This page gathers ionisation energy and band gap for 9 films with (110) faces. None of these numbers are measured. They come from PBE+D3 calculations run in SIESTA. We did not relax the structures with the same method. They had already been relaxed with PBEsol.

| crystal | crystal structure | film | ionisation energy (eV) | band gap (eV) |
|---|---|---|---|---|
| SiO2(110) | rutile | 8.9 Å | 7.7 | 3.4 |
| CsSrCl3(110) | Cmcm | 4.1 Å | 6.2 | 4.5 |
| Cs2InAgF6(110) | Fm-3m | 12.7 Å | 5.8 | 2.3 |
| Ag3IBr2(110) | I4/mmm | 5.8 Å | 5.5 | 1.7 |
| AlAs(110) | zinc blende | 14.1 Å | 5.2 | 0.8 |
| MgZnO2(110) | P4/mmm | 4.2 Å | 4.6 | 1.6 |
| MgO(110) | rock salt | 11.9 Å | 4.3 | 2.2 |
| NaAgO(110) | I4/mmm | 19.9 Å | 3.8 | 1.4 |
| Rb2Se3(110) | Cmc2_1 | 6.2 Å | 3.6 | 1.4 |

The highest ionisation energy in the table belongs to SiO2(110) (7.7 eV). The lowest ionisation energy belongs to Rb2Se3(110) (3.6 eV). If you compare pairs of crystals, the one with the higher ionisation energy mostly also has the larger band gap. The tendency does not hold for AlAs(110) and MgO(110). The ionisation energy of AlAs(110) is 5.2 eV and that of MgO(110) is 4.3 eV, but the band gap of AlAs(110) (0.8 eV) is smaller than that of MgO(110) (2.2 eV).